For 7 crystals that contain oxygen, the volume per atom, minimum optical phonon frequency, maximum zone-centre phonon frequency without LO shift and density were calculated with PET-OMat-S, using UPET 0.3.1, and the results are collected in the following table.

\begin{tabular}{lrrrrr}
\hline
crystal & structure & volume per atom (Å³) & min. optical phonon at Γ (cm⁻¹) & max. phonon at Γ, no LO shift (cm⁻¹) & density (g/cm³) \\
\hline
LiPSO & P3m1 & 13.3 & -276.56 & 531 & 2.7 \\
MgV2SiO8 & Amm2 & 11.4 & -177.32 & 908 & 3.4 \\
Sr2ZrPbO6 & P4/mmm & 15.1 & -174.59 & 742 & 6.3 \\
BaEuSn2O6 & P4/mmm & 14.3 & -109.33 & 697 & 7.2 \\
NbAg2BiO6 & R-3 & 13.4 & 44.91 & 690 & 7.6 \\
MnZnO2 & Pmc2\_1 & 13.3 & 87.68 & 491 & 4.8 \\
NbIrRu2O8 & Cmm2 & 11.2 & 123.19 & 732 & 7.6 \\
\hline
\end{tabular}

A tendency can be seen in the table: where the density is higher, the minimum optical phonon frequency is usually higher too. The trend does not hold for BaEuSn2O6 and MnZnO2: although BaEuSn2O6 has the higher density of the two (7.2 g/cm³ against 4.8 g/cm³), its minimum optical phonon frequency of -109.33 cm⁻¹ is lower than the 87.68 cm⁻¹ of MnZnO2. At one end of the range lies NbIrRu2O8, whose minimum optical phonon frequency of 123.19 cm⁻¹ is the highest in the table. At the other end lies LiPSO, with -276.56 cm⁻¹.

A sign convention is used for the phonon frequencies in the table: an imaginary frequency is given as a negative number. A structure with such a frequency is not stable in the form shown.